Using r2SCAN as implemented in the unnamed plane-wave code, we computed the formation energy, density of states near the Fermi level and density of 7 crystals that contain rhenium. The table below summarizes these values.

| crystal | structure | formation energy (eV/atom) | DOS within 0.2 eV of the Fermi level (states/eV per atom) | density (g/cm³) |
|---|---|---|---|---|
| Re2C | P6_3/mmc | −0.1240 | 0.216 | 18.48 |
| TaRe | Cmmm | −0.2507 | 0.463 | 18.89 |
| Zr2Cr2ReW | C2/m | −0.0910 | 0.513 | 11.02 |
| Sr2MgReS6 | Fm-3m | −1.1954 | 0.615 | 4.35 |
| NbRe | Cmme | −0.0421 | 0.756 | 14.27 |
| AgRe2 | Cmmm | 0.6633 | 0.828 | 17.49 |
| Fe3Re | P6_3/mmc | 0.3933 | 0.841 | 13.30 |

The density of states near the Fermi level ranges from 0.216 states/eV per atom for Re2C up to 0.841 states/eV per atom for Fe3Re. In general, the density of states near the Fermi level is higher where the formation energy is higher, although the trend is not strict. The trend does not hold for Re2C and Sr2MgReS6. Although the formation energy of Re2C, −0.1240 eV/atom, is higher than that of Sr2MgReS6, −1.1954 eV/atom, its density of states near the Fermi level is lower, at 0.216 states/eV per atom against 0.615 states/eV per atom.